## Calculated minimum optical phonon frequency and effective hole mass for crystals of space group P-6m2

The table below lists minimum optical phonon frequency and effective hole mass for 6 crystals of space group P-6m2, calculated with r2SCAN+D3(BJ) in GPAW.

```
crystal  min. optical phonon at Γ (cm⁻¹)  hole mass (mₑ)
Al2SeS                                24            0.60
AlSe                                  21            0.50
GaInS2                                20            0.47
GaSe                                  19            0.32
In2SeS                                20            0.28
InSe                                  20            0.22
```

- The highest minimum optical phonon frequency in the table belongs to Al2SeS (24 cm⁻¹), the lowest to GaSe (19 cm⁻¹).
- Crystals with a larger effective hole mass tend to have a higher minimum optical phonon frequency as well, though not in every case.
- The tendency does not hold for GaSe and InSe. Although GaSe has the larger effective hole mass, 0.32 mₑ compared with 0.22 mₑ, its minimum optical phonon frequency of 19 cm⁻¹ is lower than the 20 cm⁻¹ of InSe.
- Down the group the minimum optical phonon frequency neither rises nor falls all the way: AlSe 21 cm⁻¹, GaSe 19 cm⁻¹, InSe 20 cm⁻¹.